### Crystals of two elements: band gaps

The table lists band gaps for 12 crystals of two elements, calculated with G0W0@PBE in VASP 6.6.1. The crystal structures were relaxed with r2SCAN+D3(BJ) beforehand. The mean atomic mass is not a calculated result. It follows from the chemical formula.

| crystal | band gap (eV) | mean atomic mass (u) |
|---|---|---|
| SF6 (Im-3m) | 12.043 | 20.86 |
| MgCl2 (CdI2 type) | 8.130 | 31.74 |
| CdCl2 (R-3m) | 5.390 | 61.10 |
| PI3 (P6_3) | 3.245 | 102.92 |
| AsI3 (R-3) | 3.021 | 113.91 |
| HgI (I4/mmm) | 2.375 | 163.75 |
| BaS2 (Cmmm) | 2.328 | 67.15 |
| CuI (zinc blende) | 2.124 | 95.22 |
| HfS2 (CdI2 type) | 1.889 | 80.87 |
| SnSe2 (CdI2 type) | 1.154 | 92.22 |
| ZrSe2 (CdI2 type) | 1.000 | 83.06 |
| RuS2 (Pnnm) | 0.887 | 55.06 |

The largest band gap in the table belongs to SF6 (12.043 eV), the smallest to RuS2 (0.887 eV). In this table, band gap and mean atomic mass appear unrelated.